Table of density and volume per atom for crystals of three elements

The table below lists the density and volume per atom I have calculated so far for 14 crystals of three elements, using PET-OMat-S in UPET. Mean atomic masses follow from the formulas alone. They are not output of the calculations.

| crystal | density (g/cm³) | volume per atom (Å³) | mean atomic mass (u) |
|---|---|---|---|
| Ni2Mo3Si10 (I4/mmm) | 5.18 | 14.65 | 45.74 |
| W3MoO12 (Pmm2) | 6.09 | 14.31 | 52.47 |
| Mg3SbAs (Cmme) | 3.36 | 26.61 | 53.92 |
| GaInS3 (C2/m) | 4.12 | 22.63 | 56.14 |
| MnFeNi2 (Imm2) | 8.59 | 11.03 | 57.04 |
| VRuSi (P-62m) | 7.29 | 13.67 | 60.03 |
| YAlGe (I4_1md) | 4.94 | 21.13 | 62.84 |
| Ti2GaRh (Pmmm) | 7.28 | 15.31 | 67.09 |
| Si6Ge5Sn5 (Cm) | 4.49 | 26.01 | 70.33 |
| In2SeS2 (C2) | 5.12 | 24.18 | 74.55 |
| Ru2SiGe3 (P3m1) | 7.19 | 17.25 | 74.69 |
| Ho2TeO2 (P-3m1) | 8.60 | 18.90 | 97.89 |
| Hf2SiC (Pmn2_1) | 10.18 | 16.19 | 99.27 |
| TaSbSe5 (I4mm) | 3.52 | 46.98 | 99.65 |

I find the largest volume per atom for TaSbSe5, at 46.98 Å³, and the smallest volume per atom for MnFeNi2, at 11.03 Å³. As far as I can see, the volume per atom tends to run against the density: where the density is higher, the volume per atom is usually smaller. The trend does not hold for Ho2TeO2 and W3MoO12. Although the density of Ho2TeO2 is higher (8.60 g/cm³ compared with 6.09 g/cm³), its volume per atom of 18.90 Å³ is larger than the 14.31 Å³ of W3MoO12. Despite the larger volume per atom of Ho2TeO2, its density exceeds that of W3MoO12. I attribute this to the heavier atoms of Ho2TeO2, with a mean atomic mass of 97.89 u compared with 52.47 u, since density is mean atomic mass over volume per atom.